For 10 point defects in crystals that contain silicon, the distance to the site's neighbours and change in volume per atom were calculated with PW91, using SIESTA 5.4.2, and the results are collected in the table.

\begin{tabular}{lrrrr}
\hline
crystal & crystal structure & defect & mean distance to neighbours (Å) & change in volume (\%) \\
\hline
SiGe2Sn & P6\_3mc & 12.5\% Nb, +0.8\% biaxial strain in the (0001) plane & 2.53 & 0.3 \\
HfSiO4 & Cmmm & 6.25\% Cl & 2.39 & 5.3 \\
Si4Ge3Sn3 & Imm2 & 12.5\% Ga & 2.59 & 0.6 \\
Mg2SiSnN4 & I-4 & 10\% In, +3\% biaxial strain in the (001) plane & 2.26 & 1.9 \\
BaNaLi4Si2 & Pmm2 & 12.5\% Ga & 2.67 & -0.9 \\
Si4PbC5 & I-4 & 5\% N & 1.98 & -0.3 \\
SiC & P3m1 & 5\% B & 1.97 & 1.1 \\
Ti3NbSi4 & Pmmm & 16.7\% Hf, +1\% biaxial strain in the (001) plane & 2.84 & 1.1 \\
Zn2SiO4 & I-42d & In-doped, cell of 28 atoms & 2.07 & 5.3 \\
SiGe & C2/m & 25\% N, −1\% biaxial strain in the (11-20) plane & 2.15 & -3.1 \\
\hline
\end{tabular}

In these data the distance to the site's neighbours does not follow the change in volume per atom in any evident way. If only the 3 crystals that contain germanium are taken, the mean change in volume per atom is −0.7 %. For the crystals that remain it is 1.9 %.